## Density, formation energy and minimum direct gap of crystals of space group Fm-3m that contain fluorine

Below are the density, formation energy and minimum direct gap of 14 crystals of space group Fm-3m that contain fluorine. The values come from r2SCAN calculations done in VASP 6.6.1, not from measurement.

```
crystal,density (g/cm³),formation energy (eV/atom),minimum direct gap (eV)
Tl2SnF6,6.58,-2.431,4.950
YF3,5.75,-4.224,6.877
Cs2RbBiF6,4.74,-2.841,5.446
Cs2PdF6,4.45,-2.368,2.791
Cs2GeF6,4.18,-3.022,7.269
Na3TlF6,4.08,-2.471,4.172
Rb2KInF6,3.83,-2.992,6.409
Na2PdF6,3.81,-2.173,2.488
Rb2SiF6,3.53,-3.420,8.321
Na3InF6,3.33,-2.828,5.769
Na3GaF6,3.25,-2.952,6.540
TiSnF6,3.01,-3.175,2.735
Na3YF6,2.84,-3.392,6.141
K2SiF6,2.84,-3.415,8.604
```

The formation energy ranges from -4.224 eV/atom for YF3 to -2.173 eV/atom for Na2PdF6. As a rule, the minimum direct gap tends to be smaller where the formation energy is higher. Compare Na3InF6 and TiSnF6: Na3InF6 has a higher formation energy, -2.828 eV/atom against -3.175 eV/atom, and still its minimum direct gap of 5.769 eV is larger than the 2.735 eV of TiSnF6. Down one group (Na3GaF6 -2.952 eV/atom, Na3InF6 -2.828 eV/atom, Na3TlF6 -2.471 eV/atom), the formation energy increases without exception. The formation energy barely separates Na3YF6 and K2SiF6, at -3.392 eV/atom and -3.415 eV/atom. The minimum direct gap does: 6.141 eV against 8.604 eV.